Shear modulus, Poisson's ratio and Debye temperature of crystals that contain tantalum

For 8 crystals that contain tantalum, the shear modulus, Poisson's ratio and Debye temperature are given in the following table. The values were obtained from calculations with PBEsol in the unnamed code. The mean atomic mass is not calculated in the same way as the other columns. It is obtained from the formula alone. It should be kept in mind that such calculations cannot tell whether every crystal listed here can actually be made. Some are known only from calculations.

```
crystal,shear modulus (GPa),mean atomic mass (u),Poisson's ratio,elastic Debye temperature (K)
HfTa2Nb2C5 (Imm2),223.29,79,0.21,644
Ta2Al3C4 (P6_3/mmc),155.03,55,0.22,643
Ta3Mo3C5N (P2),208.08,75,0.25,632
Ta6Al7 (R-3m),99.13,98,0.25,409
Ta2P3 (P-6m2),86.17,91,0.27,399
TaAlO4 (C2/m),82.11,45,0.31,525
MgZrTa2O8 (P2),69.37,50,0.32,456
Ta4NiPt (I422),100.40,163,0.32,323
```

If Ta6Al7 is compared with Ta4NiPt, almost equal values of shear modulus are found, 99.13 GPa and 100.40 GPa. The Poisson's ratio is clearly different, though: 0.25 and 0.32. A higher shear modulus mostly goes with a lower Poisson's ratio in this table, but not in every case. The trend does not hold everywhere. Compared with Ta2P3, Ta4NiPt has a higher shear modulus (100.40 GPa against 86.17 GPa), but its Poisson's ratio is higher (0.32 against 0.27). A mean Poisson's ratio of 0.23 is found for the 3 crystals that contain carbon, and one of 0.29 for all the others.